**Point defects in crystals that contain hafnium: gap between filled and empty levels and maximum atomic spin moment**

Each of the 10 point defects in crystals that contain hafnium in the table was calculated with PBEsol in VASP, and the columns give the gap between filled and empty levels and maximum atomic spin moment that came out.

<table>
<tr><th>crystal</th><th>crystal structure</th><th>defect</th><th>gap between filled and empty levels (eV)</th><th>max. spin moment of an atom (μB)</th></tr>
<tr><td>HfO2</td><td>P4_2/nmc</td><td>Bi-doped, cell of 48 atoms</td><td>0.100</td><td>0.183</td></tr>
<tr><td>ZrHfN2Cl2</td><td>–</td><td>Te-doped, sheet, cell of 24 atoms</td><td>0.000</td><td>0.388</td></tr>
<tr><td>SrHfO3</td><td>Cmcm</td><td>4.17% N</td><td>0.329</td><td>0.472</td></tr>
<tr><td>HfWO5</td><td>Pmc2_1</td><td>10% P</td><td>0.659</td><td>0.371</td></tr>
<tr><td>ZrHfTi2O8</td><td>Pm</td><td>La-doped, cell of 48 atoms</td><td>0.215</td><td>0.377</td></tr>
<tr><td>HfSiO4</td><td>I4_1/amd</td><td>K-doped, cell of 48 atoms</td><td>0.000</td><td>0.154</td></tr>
<tr><td>BaSrHf2O6</td><td>Cmmm</td><td>16.7% N</td><td>0.000</td><td>0.474</td></tr>
<tr><td>ZrHf2TiO8</td><td>P-42m</td><td>La-doped, cell of 48 atoms</td><td>0.000</td><td>0.055</td></tr>
<tr><td>ZrHfO4</td><td>Pc</td><td>Cu-doped, cell of 24 atoms</td><td>0.127</td><td>0.377</td></tr>
<tr><td>Ba2HfTiO6</td><td>Fm-3m</td><td>V-doped, cell of 40 atoms</td><td>0.000</td><td>0.853</td></tr>
</table>

The maximum atomic spin moment of HfWO5 with 10% P (0.371 μB) is very close to that of Cu-doped ZrHfO4 (0.377 μB), while the gap between filled and empty levels is clearly different: 0.659 eV for HfWO5 with 10% P and 0.127 eV for Cu-doped ZrHfO4. The gap between filled and empty levels does not follow the maximum atomic spin moment in any clear way across these crystals.